For 10 crystals that contain carbon, we calculated the elastic constant C12, volume per atom and elastic constant C11 with MACE-MPA-0, running MACE 0.3.16. Here is what came out.

| crystal | C12 (GPa) | volume per atom (Å³) | C11 (GPa) |
|---|---|---|---|
| Ti3W3C2N4 (P3m1) | 260.55 | 9.954 | 400.2 |
| NbC (rock salt) | 170.17 | 11.408 | 663.5 |
| Hf5C4N (R-3m) | 153.24 | 12.368 | 550.5 |
| Zr2Hf2C3N (R3m) | 146.54 | 12.622 | 522.4 |
| HfSi7C8 (R3m) | 134.22 | 11.241 | 357.2 |
| AlGaCO (P3m1) | 103.98 | 12.405 | 235.2 |
| Ti4AlInC2 (P-6m2) | 97.80 | 14.538 | 260.4 |
| Ti4AlCdC2 (P-6m2) | 94.35 | 14.475 | 239.9 |
| NbGaGeC (P3m1) | 68.54 | 16.998 | 93.0 |
| Y2SeC (R-3m) | 56.32 | 20.267 | 188.8 |

On the whole, the volume per atom goes down as the elastic constant C12 goes up, although some crystals may not fit the trend. Compare Hf5C4N with HfSi7C8. The elastic constant C12 is higher for Hf5C4N (153.24 GPa against 134.22 GPa), but the volume per atom of Hf5C4N is larger (12.368 Å³ against 11.241 Å³). Averaged over the 3 crystals that contain nitrogen, the volume per atom is 11.648 Å³. The other crystals average 14.476 Å³. None of the other crystals reaches the volume per atom of Y2SeC, which is 20.267 Å³, and none goes below that of Ti3W3C2N4, which is 9.954 Å³.